## Minimum optical phonon frequency, mean nearest-neighbour distance and maximum zone-centre phonon frequency without LO shift for a set of crystals that contain boron

The minimum optical phonon frequency, mean nearest-neighbour distance and maximum zone-centre phonon frequency without LO shift of 10 crystals that contain boron were computed with MACE-MPA-0 in MACE 0.3.16. The table collects the results.

\begin{tabular}{lrrr}
\hline
crystal & min. optical phonon at Γ (cm⁻¹) & mean nearest-neighbour distance (Å) & max. phonon at Γ, no LO shift (cm⁻¹) \\
\hline
VB2 (P6/mmm) & 443.92 & 1.91 & 890.8 \\
B6PN5 (Cm) & 290.46 & 1.61 & 956.4 \\
TiTaB2 (R-3m) & 205.84 & 2.27 & 624.9 \\
HfTiB4 (P6/mmm) & 201.86 & 2.01 & 790.2 \\
ZrTaB2 (P4/mmm) & 137.78 & 2.38 & 580.1 \\
B2SbAs (P-4m2) & 127.35 & 2.15 & 491.6 \\
GaBAsN (P3m1) & 102.21 & 1.83 & 591.3 \\
Fe3NiB2 (Fmm2) & 77.19 & 2.15 & 495.7 \\
LaGa2BO6 (R32) & -31.30 & 1.76 & 917.1 \\
Cr4BC (I422) & -276.11 & 2.14 & 633.0 \\
\hline
\end{tabular}

In general, a larger mean nearest-neighbour distance goes with a lower maximum zone-centre phonon frequency without LO shift, with some exceptions. An exception is HfTiB4. Its mean nearest-neighbour distance is larger than that of GaBAsN (2.01 Å against 1.83 Å), but its maximum zone-centre phonon frequency without LO shift is higher: 790.2 cm⁻¹ against 591.3 cm⁻¹. ZrTaB2 and B2SbAs are also an exception. ZrTaB2 has the larger mean nearest-neighbour distance (2.38 Å against 2.15 Å), yet its maximum zone-centre phonon frequency without LO shift is higher (580.1 cm⁻¹ against 491.6 cm⁻¹). The table lists imaginary frequencies as negative numbers. Where one appears, the structure is unstable as given.